Films with (100) faces: mean nearest-neighbour distance and surface energy

Listed below are mean nearest-neighbour distance and surface energy of 14 films with (100) faces. Every value was calculated with PET-OMAD-S using UPET 0.3.1.

```
crystal        crystal structure    film  mean nearest-neighbour distance (Å)  surface energy (J/m²)
PdF4(100)                 I4_1md   6.6 Å                                 1.89                    0.7
Si3GeC2(100)               I-4m2   9.8 Å                                 1.95                    1.3
SnO2(100)               P4_2/mnm  11.9 Å                                 2.04                    1.3
WP2(100)                    C2/m  14.8 Å                                 2.39                    1.7
TiSi(100)                   Pnma  12.9 Å                                 2.46                    2.5
ZrSiSe(100)               P4/nmm   3.6 Å                                 2.52                    1.2
MoAs2(100)                  C2/m  11.8 Å                                 2.54                    1.3
ZrSiS(100)                P4/nmm  10.5 Å                                 2.54                    1.7
WSiGe(100)                  C2/m  12.4 Å                                 2.59                    2.1
WGe2(100)                 I4/mmm   6.6 Å                                 2.64                    2.2
PdPt(100)                 P4/nmm   6.9 Å                                 2.64                    2.0
Nb8In(100)                I4/mmm   4.9 Å                                 2.71                    2.6
WGeSn(100)                  C2/m  17.3 Å                                 2.72                    1.1
CsZr2As2(100)             I4/mmm   6.8 Å                                 2.85                    1.0
```

The surface energy is highest for Nb8In(100) (2.6 J/m²) and lowest for PdF4(100) (0.7 J/m²). The surface energy does not follow the mean nearest-neighbour distance in any clear way across these crystals. A clear contrast appears between Nb8In(100) and WGeSn(100): nearly equal in mean nearest-neighbour distance (2.71 Å, 2.72 Å), they differ in surface energy (2.6 J/m², 1.1 J/m²).